**Calculated values: density and mean nearest-neighbour distance of crystals of space group P3m1**

For 13 crystals of space group P3m1 I calculated density and mean nearest-neighbour distance with r2SCAN. The runs were done in GPAW, and the results are in the table. The average atomic mass column is taken from the chemical formula, not computed.

| crystal | density (g/cm³) | mean atomic mass (u) | mean nearest-neighbour distance (Å) |
|---|---|---|---|
| HfW2CN2 | 15.027 | 97.70 | 2.16 |
| NbCrGe | 7.651 | 72.51 | 2.54 |
| BeHg2Te3 | 7.070 | 132.17 | 2.64 |
| HgPbTe2 | 6.697 | 165.75 | 2.92 |
| Al2Ni2Cu | 5.947 | 46.98 | 2.38 |
| Cd5HgTe3S3 | 5.706 | 103.47 | 2.62 |
| V4GeSnC4 | 5.454 | 44.32 | 2.03 |
| AlSn | 5.422 | 72.85 | 2.90 |
| Al3In3As2N4 | 5.207 | 52.61 | 2.11 |
| Al2GaSb3 | 4.641 | 81.49 | 2.66 |
| SiGe3 | 4.613 | 61.49 | 2.42 |
| Si7Ge3Sn2 | 3.922 | 54.33 | 2.42 |
| Si2Sn | 3.920 | 58.29 | 2.45 |

The largest mean nearest-neighbour distance in the table belongs to HgPbTe2 (2.92 Å), the smallest to V4GeSnC4 (2.03 Å). In most cases, the crystal with the larger mean nearest-neighbour distance also has the higher mean atomic mass. The tendency breaks for Si2Sn and HfW2CN2. Although the mean nearest-neighbour distance of Si2Sn (2.45 Å) is larger than that of HfW2CN2 (2.16 Å), the mean atomic mass of Si2Sn (58.29 u) is lower than that of HfW2CN2 (97.70 u). HgPbTe2 and AlSn have nearly the same mean nearest-neighbour distance (2.92 Å and 2.90 Å) but clearly different mean atomic mass (165.75 u and 72.85 u).